## Computed formation energy, electronic permittivity and birefringence for selected crystals of space group I-42d that contain nitrogen

The table below listed the formation energy, electronic permittivity and birefringence of 14 crystals of space group I-42d that contain nitrogen, all calculated with PBEsol in VASP.

```
crystal  formation energy (eV/atom)  electronic relative permittivity  birefringence, extraordinary less ordinary index
MgHfN2                      −1.4018                               5.8                                             0.101
B2PN                        −0.5163                               7.9                                            −0.007
AgPN2                       −0.1854                               6.2                                            −0.065
CdCN2                        0.0763                               3.5                                             0.413
HfSi2N4                     −1.3171                               6.5                                            −0.117
CaSiN2                      −1.3877                               5.1                                            −0.033
TiZnN2                      −0.9603                               8.2                                             0.099
CuPN2                       −0.3152                               6.8                                            −0.033
MgTiN2                      −1.3383                               6.6                                             0.181
BeSiN2                      −1.3725                               4.6                                             0.009
Ge2SiN4                     −0.5038                               5.4                                            −0.007
MgCN2                       −0.6043                               2.9                                             0.339
ScInN2                      −0.8648                               6.8                                             0.012
ZnCN2                       −0.1180                               3.7                                             0.481
```

In this table, the birefringence and the formation energy showed no clear relation to each other.